### Fluorine-doped crystals and their substitution energy and distance to the site's neighbours

For 13 fluorine-doped crystals, the substitution energy and distance to the site's neighbours were calculated with SevenNet-l3i5, using SevenNet 0.13.0. The results are given in the following table.

| crystal | crystal structure | defect | substitution energy (eV) | mean distance to neighbours (Å) |
|---|---|---|---|---|
| La3YO6 | P3m1 | F-doped, cell of 30 atoms | -0.2 | 2.520 |
| ZrN | rock salt | F-doped, cell of 32 atoms | -0.4 | 2.400 |
| Ti2AlN | P6_3/mmc | F-doped, cell of 32 atoms | 0.7 | 2.174 |
| HfGeO4 | I4_1/a | F-doped, cell of 24 atoms | 0.2 | 2.094 |
| Mg3ZnO4 | P2_1/m | F-doped, cell of 32 atoms | 0.9 | 2.268 |
| SrRuO3 | Imma | F-doped, cell of 30 atoms | -1.1 | 2.184 |
| Ba2Nb5O9 | P4/mmm | F-doped, cell of 32 atoms | 0.7 | 2.268 |
| C | – | F-doped, sheet, cell of 32 atoms | 4.0 | 2.040 |
| NbRuO4 | Cmmm | F-doped, cell of 24 atoms | -0.3 | 2.206 |
| ZnO | P4_2/mnm | F-doped, cell of 32 atoms | -0.3 | 2.244 |
| MgZn2O3 | P3m1 | F-doped, cell of 24 atoms | -0.1 | 2.192 |
| ScZnGaO4 | R3m | F-doped, cell of 28 atoms | 0.1 | 2.295 |
| SrTiO3 | P4/mbm | F-doped, cell of 30 atoms | -0.6 | 2.134 |

The values in the table gave no indication that the distance to the site's neighbours depended on the substitution energy in a systematic way. Among these crystals, F-doped SrRuO3 had the lowest substitution energy (-1.1 eV) and F-doped C the highest (4.0 eV).